Listed below are the density, minimum optical phonon frequency, maximum zone-centre phonon frequency without LO shift and mean nearest-neighbour distance of 8 crystals that contain selenium, each of them calculated at the revPBE level with SIESTA.

| crystal | structure | density (g/cm³) | min. optical phonon at Γ (cm⁻¹) | max. phonon at Γ, no LO shift (cm⁻¹) | mean nearest-neighbour distance (Å) |
|---|---|---|---|---|---|
| Mg2SeS | Pmn2_1 | 2.5 | 70.0 | 332.8 | 2.5381 |
| Zn2SeS | Pmn2_1 | 4.3 | 69.7 | 289.9 | 2.4306 |
| CaCdSeS | Pmm2 | 3.4 | 48.9 | 264.7 | 2.6912 |
| CdHgSeS | R3m | 6.2 | 30.2 | 257.2 | 2.6070 |
| CdHgSeS | Pmm2 | 6.0 | 29.1 | 225.9 | 2.6457 |
| CdSnSeS | Pmm2 | 4.2 | 39.5 | 202.5 | 2.7182 |
| Cu2TeSe | P-6m2 | 6.9 | 74.0 | 155.8 | 2.6894 |
| Pb2SeS | Pmm2 | 7.3 | -32.5 | 98.0 | 3.0287 |

Within this set, Pb2SeS has the highest density, at 7.3 g/cm³, whereas Mg2SeS has the lowest density, at 2.5 g/cm³. As a rough tendency, rather than a strict rule, the maximum zone-centre phonon frequency without LO shift is lower for those crystals whose density is higher. The comparison between CdHgSeS (R3m) and CdSnSeS does not fit this picture. The density of CdHgSeS (R3m) is 6.2 g/cm³, higher than the 4.2 g/cm³ of CdSnSeS, but the maximum zone-centre phonon frequency without LO shift of CdHgSeS (R3m) is higher, at 257.2 cm⁻¹ compared with 202.5 cm⁻¹. In the table of phonon frequencies, a negative entry denotes an imaginary frequency, which shows that the structure is not stable in the form considered here.